Crystals that contain sulfur: volume per atom, formation energy and band gap

For 11 crystals that contain sulfur, the volume per atom, formation energy and band gap were calculated with PBEsol using VASP. The results are given in the table.

```
crystal           volume per atom (Å³)  formation energy (eV/atom)  band gap (eV)
CaAlInTe2S2 (C2)                29.991                     −0.9089            2.2
Mg6Se5S (Cm)                    25.500                     −1.2509            2.6
Y2AsPS8 (I-4m2)                 23.515                     −0.9078            0.2
SrHf2PbS6 (Amm2)                22.938                     −1.4542            0.9
ScCuS2 (R-3m)                   21.134                     −1.2049            1.0
HfTiS4 (Cmmm)                   20.500                     −1.3418            0.0
InAgSO (P3m1)                   19.183                     −0.5341            0.0
NaVS3 (R3c)                     18.880                     −0.7476            0.3
LiNdSO (P4/nmm)                 15.958                     −2.4079            0.0
Re3As2S3 (P-62m)                15.791                      0.1636            0.0
NiS2 (Pa-3)                     14.022                     −0.3751            0.0
```

With 29.991 Å³, the volume per atom of CaAlInTe2S2 is the largest in the set. With 14.022 Å³, that of NiS2 is the smallest. With some exceptions, the crystals with a larger volume per atom are also those with a larger band gap. Compared with ScCuS2, Y2AsPS8 has a larger volume per atom (23.515 Å³ against 21.134 Å³) and nevertheless a smaller band gap (0.2 eV against 1.0 eV).